### Table of volume per atom and formation energy for crystals of space group P-6m2

This report covers 8 crystals of space group P-6m2. Their volume per atom and formation energy were obtained from PET-MAD-S 1.6 calculations carried out with UPET 0.3.1. A word of caution: whether each of these crystals can be made is not something these calculations show. Some exist only on paper.

\begin{tabular}{lrr}
\hline
crystal & volume per atom (Å³) & formation energy (eV/atom) \\
\hline
Ta2SnPbS4 & 21.59 & -1.005 \\
K2ZnCdAs2 & 28.10 & -0.562 \\
K2ZnCdP2 & 26.01 & -0.523 \\
CaAlSi & 22.29 & -0.448 \\
Ti9Nb & 17.59 & 0.032 \\
Sc3InN4 & 13.66 & -1.574 \\
CdCu2Sn & 18.35 & 0.104 \\
K2ZnCdSb2 & 32.78 & -0.516 \\
\hline
\end{tabular}

The formation energy spans the range from −1.574 eV/atom for Sc3InN4 to 0.104 eV/atom for CdCu2Sn. We looked for a trend between the formation energy and the volume per atom here and found none worth stating. Not every group series gives a simple trend. In K2ZnCdP2 −0.523 eV/atom, K2ZnCdAs2 −0.562 eV/atom, K2ZnCdSb2 −0.516 eV/atom one element moves down its group, but the formation energy changes direction along the way.